For 16 crystals that contain nitrogen, the bulk modulus and density were calculated with MACE-MPA-0. The calculations were done in MACE. The table shows the results.

| crystal | bulk modulus (GPa) | density (g/cm³) |
|---|---|---|
| W2MoN3 (Amm2) | 454.9 | 14.21 |
| TaNb3N4 (P-6m2) | 346.6 | 9.86 |
| TiTaWN3 (P-62c) | 313.2 | 12.03 |
| Ta3Nb4VC6N2 (Cm) | 294.7 | 9.78 |
| ZrNb2VN4 (P3m1) | 292.0 | 7.46 |
| Ti2NbCN2 (Imm2) | 274.6 | 6.29 |
| ZrHf3N4 (C2/m) | 271.3 | 12.01 |
| Nb2VCN2 (I4mm) | 270.9 | 7.27 |
| ZrHfTiN3 (P-3m1) | 261.9 | 8.90 |
| ZrSi5N8 (R-3m) | 250.7 | 4.33 |
| AlGaB2N4 (Cm) | 224.8 | 4.31 |
| YScInN3 (P2/m) | 165.6 | 6.11 |
| Sc3TlN (Pm-3m) | 101.3 | 6.49 |
| Ga3AsPN (P3m1) | 79.1 | 4.87 |
| In3AsPN (P3m1) | 71.3 | 5.44 |
| Ga3BP3N (Amm2) | 65.6 | 4.24 |

Crystals with a higher bulk modulus tend to have a higher density as well. This is a general trend and not a strict rule. One exception can be seen when Ti2NbCN2 is compared with ZrHfTiN3. Ti2NbCN2 has the higher bulk modulus, 274.6 GPa against 261.9 GPa. But its density is lower, 6.29 g/cm³ against 8.90 g/cm³. In bulk modulus, Ti2NbCN2 and ZrHf3N4 are very close, at 274.6 GPa and 271.3 GPa. In density, they are far apart, at 6.29 g/cm³ and 12.01 g/cm³. The 3 crystals that contain phosphorus have a mean bulk modulus of 72.0 GPa. The other crystals have a mean bulk modulus of 271.0 GPa. The highest bulk modulus in the table belongs to W2MoN3 (454.9 GPa). The lowest bulk modulus belongs to Ga3BP3N (65.6 GPa).